This table gives calculated values of the minimum optical phonon frequency and mean nearest-neighbour distance for 9 crystals of two elements, obtained with SevenNet-0 in SevenNet 0.13.0. The mean atomic mass follows from the formula of each crystal and therefore does not depend on the calculations.

```
crystal  structure  min. optical phonon at Γ (cm⁻¹)  mean nearest-neighbour distance (Å)  mean atomic mass (u)
W5Mo2         Fmmm                               28                               2.7280                158.73
Ge3As4        P6_3                               18                               2.4936                 73.94
SrCa        P4/mmm                               79                               4.0801                 63.85
GaFe3        Fm-3m                              138                               2.4976                 59.31
Cr3Fe4        C2/m                               61                               2.4231                 54.20
Ni4N          R-3m                               79                               2.1440                 49.76
Li3As       P6/mmm                               72                               2.5373                 23.94
Si3N4        I-43d                              258                               1.7550                 20.04
SiO2      I4_1/amd                              301                               1.7675                 20.03
```

SiO2 has the highest minimum optical phonon frequency in the table (301 cm⁻¹). The lowest minimum optical phonon frequency is found for Ge3As4 (18 cm⁻¹). As a rule, a higher minimum optical phonon frequency goes with a lower mean atomic mass, though not in every case. The tendency does not hold for GaFe3 and Li3As. The minimum optical phonon frequency of GaFe3, 138 cm⁻¹, is higher than that of Li3As, 72 cm⁻¹, but its mean atomic mass, 59.31 u, is higher than the 23.94 u of Li3As. In the same way, the mean atomic mass of SrCa (63.85 u) is higher than that of Cr3Fe4 (54.20 u), even though SrCa has the higher minimum optical phonon frequency of the two (79 cm⁻¹ and 61 cm⁻¹ respectively).